For this exercise we took 12 crystals that contain lithium and calculated their band gap and effective electron mass with PBE, using ABINIT. The results are in the table.

| crystal | structure | band gap (eV) | electron mass (mₑ) |
|---|---|---|---|
| Li2Al2Se3S | Pm | 1.0 | 0.20 |
| Na3Li3P2 | P3m1 | 1.1 | 0.16 |
| Li3N | P6_3/mmc | 1.2 | 0.34 |
| Li2Al2SeS3 | Pm | 1.6 | 0.26 |
| Li8GePbO8 | Amm2 | 1.9 | 0.65 |
| Li4GeS4 | Cmcm | 2.0 | 0.69 |
| Li4SeS | R-3m | 3.0 | 0.39 |
| Li6TeO6 | R-3 | 3.1 | 0.75 |
| Li6BrF5 | P2/m | 3.2 | 0.72 |
| Li2S | antifluorite | 3.4 | 0.40 |
| NaLiCO3 | C2/m | 4.2 | 0.70 |
| LiHO | Pmc2_1 | 4.6 | 0.56 |

Next we compared the band gap with the effective electron mass. Crystals with a larger band gap mostly had a larger effective electron mass as well, though not in every case. Not all crystals followed this. Compared with Li6TeO6, LiHO had a larger band gap, 4.6 eV against 3.1 eV, and still a smaller effective electron mass, 0.56 mₑ against 0.75 mₑ. The largest effective electron mass in the table belonged to Li6TeO6, with 0.75 mₑ, and the smallest to Na3Li3P2, with 0.16 mₑ. It was also useful to average by group. For the 4 crystals that contain oxygen, the mean effective electron mass came to 0.67 mₑ, compared with 0.40 mₑ for the remaining crystals.